Calculations with MS-B86bl in VASP provided the density, mean nearest-neighbour distance and Fermi velocity of 6 crystals that contain iridium, which are listed in the table below. The mean atomic mass in the table is not a calculated result but follows directly from the chemical formula.

| crystal | density (g/cm³) | mean atomic mass (u) | mean nearest-neighbour distance (Å) | mean Fermi velocity (×10⁵ m/s) |
|---|---|---|---|---|
| TiIr3 (Cu3Au type) | 18.37 | 156 | 2.7126 | 4.8 |
| TiAlCuIr (F-43m) | 9.83 | 83 | 2.6273 | 3.1 |
| AlFeNiIr (Pmmm) | 10.99 | 83 | 2.5591 | 3.6 |
| TaAlCoIr (P4mm) | 14.00 | 115 | 2.5509 | 4.9 |
| AlCoNiIr (Pmmm) | 11.38 | 84 | 2.5458 | 3.6 |
| AlNiCuIr (Pmmm) | 11.52 | 85 | 2.5145 | 3.9 |

The table shows a tendency for the density to be higher in crystals whose mean atomic mass is higher. The mean atomic mass in u, divided by the volume per atom in Å³ and multiplied by 1.6605, gives the density in g/cm³. The 3 crystals that contain nickel have a mean density of 11.30 g/cm³, while the others average 14.07 g/cm³. The highest density in the table belongs to TiIr3 (18.37 g/cm³), the lowest to TiAlCuIr (9.83 g/cm³).